Crystals that contain mercury compared by formation energy, density and mean nearest-neighbour distance

The table lists the formation energy, density and mean nearest-neighbour distance of 14 crystals that contain mercury, calculated with AM05 in VASP 6.6.1. The mean atomic masses were not computed but derived from the formulas.

| crystal | structure | mean atomic mass (u) | formation energy (eV/atom) | density (g/cm³) | mean nearest-neighbour distance (Å) |
|---|---|---|---|---|---|
| HgTe | zinc blende | 164.1 | -0.185 | 7.78 | 2.83 |
| HgTe | wurtzite | 164.1 | -0.176 | 7.77 | 2.83 |
| CdHg5Te6 | Pm | 156.7 | -0.218 | 7.43 | 2.83 |
| In2HgTe4 | I-42m | 134.4 | -0.282 | 6.34 | 2.82 |
| HgPbS2 | R-3m | 118.0 | -0.223 | 8.53 | 2.81 |
| NaHgCl2 | P4/mmm | 73.6 | -0.967 | 4.86 | 2.80 |
| Hg4Te3Se | R3m | 158.0 | -0.184 | 7.81 | 2.77 |
| CdHgS2 | R-3m | 94.3 | -0.193 | 7.73 | 2.72 |
| CdHgSbCl | P3m1 | 117.6 | -0.189 | 5.72 | 2.70 |
| GaInHgTe4 | I-4 | 127.9 | -0.280 | 6.36 | 2.70 |
| CdHgAsCl | P3m1 | 105.8 | -0.217 | 5.82 | 2.60 |
| Hg5Se2S3 | I-4m2 | 125.7 | -0.171 | 7.69 | 2.59 |
| CdHgPCl | P3m1 | 94.9 | -0.204 | 5.57 | 2.54 |
| AgHgSCl | Pmma | 94.0 | -0.304 | 6.09 | 2.47 |

Going down the group in the series CdHgPCl 2.54 Å, CdHgAsCl 2.60 Å, CdHgSbCl 2.70 Å, the mean nearest-neighbour distance rises at each step. Mean nearest-neighbour distance and mean atomic mass mostly change together, with larger mean nearest-neighbour distances going along with higher mean atomic masses. Compare NaHgCl2 and Hg5Se2S3. With 2.80 Å, the mean nearest-neighbour distance of NaHgCl2 is larger than the 2.59 Å of Hg5Se2S3, yet its mean atomic mass, 73.6 u, is lower than 125.7 u. Similar mean nearest-neighbour distance does not mean similar mean atomic mass: HgPbS2 and NaHgCl2 have mean nearest-neighbour distances of 2.81 Å and 2.80 Å, yet mean atomic masses of 118.0 u and 73.6 u.